Maximum gap near the Fermi level and maximum atomic spin moment of point defects in crystals that contain cadmium

For this exercise I calculated the maximum gap near the Fermi level and maximum atomic spin moment of 10 point defects in crystals that contain cadmium with r2SCAN, running VASP 6.6.1, and collected the results in the table below.

| crystal | crystal structure | defect | max. gap near the Fermi level (eV) | max. spin moment of an atom (μB) |
|---|---|---|---|---|
| Cr2CdSe4 | spinel | Fe-doped, cell of 28 atoms | 0.5 | 3.4 |
| Cr2CdS4 | spinel | 12.5% P | 0.6 | 3.1 |
| ZnCd2SeS2 | Imm2 | Au-doped, cell of 30 atoms | 1.0 | 0.3 |
| Mg3Zn2CdO6 | P3m1 | Mg vacancy (site 2 of 3), cell of 35 atoms | 1.2 | 0.4 |
| MgZnCdO3 | Cm | Cd vacancy (site 1 of 2), cell of 35 atoms | 1.3 | 0.3 |
| MgCdS2 | P3m1 | As-doped, cell of 36 atoms | 1.7 | 0.3 |
| CdGeO3 | R-3 | 25% Sb | 1.9 | 0.2 |
| In2CdO4 | spinel | 25% Mg | 1.9 | 0.1 |
| CsCdCl3 | cubic perovskite | Cs vacancy, cell of 39 atoms | 2.4 | 0.0 |
| MgAl4CdO8 | F-43m | Mg-on-Al antisite, cell of 28 atoms | 4.3 | 0.2 |

The largest maximum gap near the Fermi level in the table belongs to the Mg-on-Al antisite in MgAl4CdO8 (4.3 eV), the smallest to Fe-doped Cr2CdSe4 (0.5 eV). On the whole, maximum atomic spin moment falls as maximum gap near the Fermi level rises in this table, though not in every case. Among the exceptions I count the Mg-on-Al antisite in MgAl4CdO8 and In2CdO4 with 25% Mg. Here the crystal with the larger maximum gap near the Fermi level, the Mg-on-Al antisite in MgAl4CdO8 (4.3 eV against 1.9 eV), has the larger maximum atomic spin moment (0.2 μB against 0.1 μB).